Crystals of space group P3m1 compared by density of states near the Fermi level, formation energy and volume per atom

Using r2SCAN-L in VASP, we obtained the density of states near the Fermi level, formation energy and volume per atom of 11 crystals of space group P3m1. The table shows them. Mean atomic masses are taken from the formula alone.

| crystal | mean atomic mass (u) | DOS within 0.2 eV of the Fermi level (states/eV per atom) | formation energy (eV/atom) | volume per atom (Å³) |
|---|---|---|---|---|
| HfV2SiC4 | 44.6 | 0.6 | -0.119 | 12.14 |
| VMoSi2C4 | 31.4 | 0.5 | 0.002 | 11.18 |
| GaAuPd2Sn | 119.6 | 0.4 | -0.275 | 18.86 |
| Cu3AgPt2 | 114.8 | 0.4 | -0.067 | 14.23 |
| NbWSi2C4 | 47.6 | 0.3 | 0.065 | 11.89 |
| In2Cu3Ag | 88.0 | 0.3 | 0.199 | 17.03 |
| VWSi2C4 | 42.4 | 0.3 | 0.016 | 11.19 |
| Al2Cu3Ag | 58.7 | 0.3 | -0.022 | 13.96 |
| TaWSi2C4 | 58.6 | 0.3 | 0.053 | 11.91 |
| Al4PN3 | 22.6 | 0.0 | -1.121 | 12.40 |
| B4PN3 | 14.5 | 0.0 | -0.623 | 7.26 |

GaAuPd2Sn has the largest volume per atom, 18.86 Å³. B4PN3 has the smallest volume per atom, 7.26 Å³. In most cases, a larger volume per atom goes with a higher mean atomic mass. An exception is Al4PN3. Its volume per atom of 12.40 Å³ is larger than the 11.89 Å³ of NbWSi2C4. Its mean atomic mass of 22.6 u is lower than the 47.6 u of NbWSi2C4. Along VWSi2C4 11.19 Å³, NbWSi2C4 11.89 Å³, TaWSi2C4 11.91 Å³, the volume per atom goes up at each step. The series differs in one element, which moves down its group. Compare Cu3AgPt2 and Al2Cu3Ag. Their volumes per atom, 14.23 Å³ and 13.96 Å³, are almost equal. Their mean atomic masses, 114.8 u and 58.7 u, are clearly different.